We calculated the distance to the site's neighbours, gap between filled and empty levels and change in volume per atom of 17 tin-doped crystals that contain silicon with r2SCAN in the unnamed code and list the results below.

```
crystal     crystal structure                      defect  mean distance to neighbours (Å)  gap between filled and empty levels (eV)  change in volume (%)
Sr3SiO                   Imma  Sn-doped, cell of 40 atoms                            3.619                                      0.38                  0.85
MoSi2                  P6_222  Sn-doped, cell of 27 atoms                            2.745                                      0.00                  3.81
WSi2                   P6_222  Sn-doped, cell of 27 atoms                            2.710                                      0.00                  2.65
CdSiP2                  I-42d  Sn-doped, cell of 32 atoms                            2.686                                      0.00                  1.13
MgCdSi2As4                I-4  Sn-doped, cell of 40 atoms                            2.668                                      0.00                  1.41
BaSi2                  P4_332  Sn-doped, cell of 48 atoms                            2.656                                      0.18                  1.30
SiGe3                    C2/m  Sn-doped, cell of 48 atoms                            2.580                                      0.54                  1.28
Si9Ge5                    R3m  Sn-doped, cell of 42 atoms                            2.550                                      0.45                  1.18
ZnSiP2                  I-42d  Sn-doped, cell of 32 atoms                            2.473                                      1.56                  2.30
TiFe4Si3               P4/mmm  Sn-doped, cell of 32 atoms                            2.470                                      0.15                  2.76
Cu2SiS3                    Cc  Sn-doped, cell of 36 atoms                            2.430                                      0.99                  2.37
BeAg2SiS4                 I-4  Sn-doped, cell of 40 atoms                            2.405                                      2.18                  2.13
LiSiBO4                   I-4  Sn-doped, cell of 35 atoms                            2.053                                      0.51                 10.95
MgSiN2                 Pna2_1  Sn-doped, cell of 32 atoms                            2.020                                      4.02                  3.57
SrSiO3       cubic perovskite  Sn-doped, cell of 40 atoms                            2.000                                      3.30                  4.44
Si3N4                    P31c  Sn-doped, cell of 28 atoms                            1.976                                      4.35                  4.33
Si2CN4                   Aea2  Sn-doped, cell of 28 atoms                            1.876                                      2.27                 -2.59
```

The gap between filled and empty levels broadly decreases as the distance to the site's neighbours increases across the table. One departure from this trend concerns Sn-doped Sr3SiO and Sn-doped MgCdSi2As4. Although the distance to the site's neighbours of Sn-doped Sr3SiO is larger (3.619 Å versus 2.668 Å), its gap between filled and empty levels is larger (0.38 eV versus 0.00 eV). The same irregularity appears for Sn-doped SiGe3 relative to Sn-doped TiFe4Si3: a larger distance to the site's neighbours of 2.580 Å, compared with 2.470 Å, goes with a larger gap between filled and empty levels of 0.54 eV, compared with 0.15 eV.